The table below lists the formation energy and net spin moment per atom of 8 crystals that contain silver, as calculated with PBEsol in VASP. The mean atomic mass given in the table is derived from the composition rather than from the calculations.

```
crystal    structure  formation energy (eV/atom)  mean atomic mass (u)  net moment per atom (μB)
CoAgIr          Imm2                        0.37                119.67                       0.7
CoAg2      CdI2 type                        0.33                 91.56                       0.5
VAgSe2          R-3m                       −0.33                 79.19                       0.5
CoCu2Ag       I4/mmm                        0.30                 73.47                       0.4
MnAg6O4       P6_3mc                       −0.30                 69.65                       0.2
Mn2FeAgO6         R3                       −1.36                 36.96                       0.1
TiAl5AgMo     P4/mmm                       −0.24                 48.32                       0.1
NiCuAg          P3m1                        0.17                 76.70                       0.1
```

A higher mean atomic mass is usually accompanied by a larger net spin moment per atom in this table. Not every pair follows the trend. NiCuAg, whose mean atomic mass is higher than that of MnAg6O4 (76.70 u versus 69.65 u), has a net spin moment per atom of 0.1 μB, which is smaller than the 0.2 μB found for MnAg6O4. A mean net spin moment per atom of 0.5 μB is found for the 3 entries that contain cobalt, against 0.2 μB for the rest of the table.